Calculated band gap, ionisation energy and electron affinity of films that contain gallium

Shown below are 14 films that contain gallium with their band gap, ionisation energy and electron affinity. All values were calculated with r2SCAN using GPAW. The crystal structures had been relaxed with LDA before these calculations.

```
crystal          crystal structure                     film  band gap (eV)  ionisation energy (eV)  electron affinity (eV)
Ga2O3(100)                       –  12 Å, Ga at the surface          3.112                    7.34                    4.23
AlGa3O6(100)                     –  12 Å, Al at the surface          3.512                    7.02                    3.51
Ga3InO6(100)                     –  12 Å, In at the surface          2.886                    6.85                    3.96
GaN(110)                         –   8 Å, Ga at the surface          2.111                    5.96                    3.85
GaBP2(11-20)                   R3m                    7.0 Å          0.998                    5.59                    4.59
Ga3AlAs4(010)                   Cm                    9.9 Å          1.637                    5.47                    3.83
GaP(10-10)                wurtzite                    9.9 Å          1.688                    5.45                    3.77
Ga3AsP2(100)                 I-4m2                    7.7 Å          1.315                    5.42                    4.10
GaAlAs2(010)                    Cm                   17.9 Å          1.579                    5.37                    3.79
GaInAsP(11-20)                 R3m                    8.1 Å          1.463                    5.35                    3.89
GaCuSe2(110)                 I-42d                    7.8 Å          1.494                    5.24                    3.75
Ga3SbAsP(11-20)               P3m1                    6.0 Å          0.364                    5.20                    4.84
GaAs(110)                     Pa-3                   12.2 Å          0.478                    4.81                    4.33
Ga3In2N5(110)                    –   8 Å, In at the surface          0.283                    4.68                    4.39
```

Among these crystals, the electron affinity is largest for Ga3SbAsP(11-20) and smallest for AlGa3O6(100), at 4.84 eV and 3.51 eV respectively. There is a tendency for the band gap to be smaller where the electron affinity is larger. One counterexample is Ga2O3(100), whose electron affinity of 4.23 eV is larger than that of GaCuSe2(110) (3.75 eV), although its band gap, 3.112 eV, is larger than the 1.494 eV of GaCuSe2(110). A mean electron affinity of 3.71 eV is found for the 3 crystals that contain aluminium, against 4.15 eV for all other entries.